Calculated transverse speed of sound and Poisson's ratio for crystals of space group Pmmm

Below are 10 crystals of space group Pmmm. Their transverse speed of sound and Poisson's ratio come from calculations with PET-OMat-S, run in UPET.

<table>
<tr><th>crystal</th><th>transverse speed of sound (km/s)</th><th>Poisson's ratio</th></tr>
<tr><td>La2Sn5Pb</td><td>1.9</td><td>0.28</td></tr>
<tr><td>CoCuAgSn</td><td>1.9</td><td>0.36</td></tr>
<tr><td>Ta3VSi4</td><td>2.5</td><td>0.34</td></tr>
<tr><td>AlFePtRh</td><td>2.5</td><td>0.33</td></tr>
<tr><td>TaCoCuIr</td><td>2.7</td><td>0.30</td></tr>
<tr><td>NbW2Mo</td><td>2.7</td><td>0.32</td></tr>
<tr><td>Hf2RuWN4</td><td>2.9</td><td>0.31</td></tr>
<tr><td>TiAlCoNi</td><td>3.0</td><td>0.33</td></tr>
<tr><td>Hf2TiTaO8</td><td>3.5</td><td>0.31</td></tr>
<tr><td>Ti2TaVO8</td><td>3.9</td><td>0.32</td></tr>
</table>

Of all the crystals here, CoCuAgSn has the highest Poisson's ratio, with 0.36. The lowest Poisson's ratio is found for La2Sn5Pb, with 0.28. The Poisson's ratio and the transverse speed of sound show no clear relation in this table.